# Calculated change in volume per atom, distance to the site's neighbours and substitution energy: point defects in crystals that contain indium

10 point defects in crystals that contain indium, change in volume per atom, distance to the site's neighbours and substitution energy. All values calculated with PBEsol in VASP 6.6.1.

```json
[
  {"crystal": "Ga5InN6", "crystal structure": "R3", "defect": "Ni-doped, cell of 24 atoms", "change in volume (%)": -0.37, "mean distance to neighbours (Å)": 1.93, "substitution energy (eV)": 3.4},
  {"crystal": "AlIn5N6", "crystal structure": "Cm", "defect": "Hg-doped, cell of 36 atoms", "change in volume (%)": 0.45, "mean distance to neighbours (Å)": 2.28, "substitution energy (eV)": 3.2},
  {"crystal": "AlGaIn2Sb4", "crystal structure": "P-4m2", "defect": "Mg-doped, cell of 32 atoms", "change in volume (%)": 0.85, "mean distance to neighbours (Å)": 2.77, "substitution energy (eV)": 0.1},
  {"crystal": "In3AsP2", "crystal structure": "I-4m2", "defect": "Te-doped, cell of 30 atoms", "change in volume (%)": 2.59, "mean distance to neighbours (Å)": 2.86, "substitution energy (eV)": 0.7},
  {"crystal": "Al2In4Sb3As3", "crystal structure": "P3m1", "defect": "Sn-doped, cell of 36 atoms", "change in volume (%)": -0.04, "mean distance to neighbours (Å)": 2.67, "substitution energy (eV)": 0.9},
  {"crystal": "InGaZnO4", "crystal structure": "R3m", "defect": "Li-doped, cell of 28 atoms", "change in volume (%)": -0.57, "mean distance to neighbours (Å)": 2.02, "substitution energy (eV)": 0.9},
  {"crystal": "Zr2InN", "crystal structure": "P6_3/mmc", "defect": "Mo-doped, cell of 32 atoms", "change in volume (%)": -1.27, "mean distance to neighbours (Å)": 2.22, "substitution energy (eV)": 2.3},
  {"crystal": "Sc3InB", "crystal structure": "Pm-3m", "defect": "C-doped, cell of 35 atoms", "change in volume (%)": -1.28, "mean distance to neighbours (Å)": 2.26, "substitution energy (eV)": -1.5},
  {"crystal": "AlIn3O6", "crystal structure": "R3", "defect": "Ge-doped, cell of 40 atoms", "change in volume (%)": -0.63, "mean distance to neighbours (Å)": 1.99, "substitution energy (eV)": 1.2},
  {"crystal": "InCuSe2", "crystal structure": "I-42d", "defect": "Hf-doped, cell of 32 atoms", "change in volume (%)": 0.28, "mean distance to neighbours (Å)": 2.54, "substitution energy (eV)": -0.3}
]
```

Crystals with a larger distance to the site's neighbours mostly have a larger change in volume per atom as well. One exception: C-doped Sc3InB, with distance to the site's neighbours 2.26 Å, has a change in volume per atom of -1.28 %, while Ni-doped Ga5InN6, with distance to the site's neighbours 1.93 Å, has -0.37 %. So C-doped Sc3InB has the larger distance to the site's neighbours but its change in volume per atom is smaller.